For 14 crystals of space group Imm2, the mean nearest-neighbour distance and effective hole mass come from calculations with PBEsol in Quantum ESPRESSO. The table collects them.

| crystal | mean nearest-neighbour distance (Å) | hole mass (mₑ) |
|---|---|---|
| MgCd2Te3 | 2.795 | 0.23 |
| Al2In3As5 | 2.511 | 0.33 |
| Al2GaAs3 | 2.457 | 0.18 |
| Zn2HgSe2S | 2.425 | 0.12 |
| Al3In2P5 | 2.393 | 0.42 |
| SiGe | 2.376 | 0.15 |
| Si9Ge | 2.354 | 0.21 |
| TaNbN2 | 2.213 | 0.17 |
| Al5P4N | 2.184 | 0.43 |
| Sn2Pb4Sb2O13 | 2.081 | 2.95 |
| Mg4Cd3O7 | 2.022 | 1.45 |
| Sn2Pb4P2O13 | 1.917 | 0.86 |
| AlGa2N3 | 1.909 | 0.47 |
| Hf2TiSiO8 | 1.878 | 1.77 |

Crystals with a larger mean nearest-neighbour distance mostly have a smaller effective hole mass. Compare MgCd2Te3 with SiGe. The mean nearest-neighbour distance is 2.795 Å for MgCd2Te3 and 2.376 Å for SiGe. The effective hole mass is 0.23 mₑ for MgCd2Te3 and 0.15 mₑ for SiGe, so it is larger for the crystal with the larger mean nearest-neighbour distance. Al2In3As5 and TaNbN2 also break the trend. Al2In3As5 has the larger mean nearest-neighbour distance (2.511 Å against 2.213 Å), but its effective hole mass is larger (0.33 mₑ against 0.17 mₑ). A similar mean nearest-neighbour distance does not mean a similar effective hole mass. AlGa2N3 has 1.909 Å and Hf2TiSiO8 has 1.878 Å, but their effective hole masses are 0.47 mₑ and 1.77 mₑ.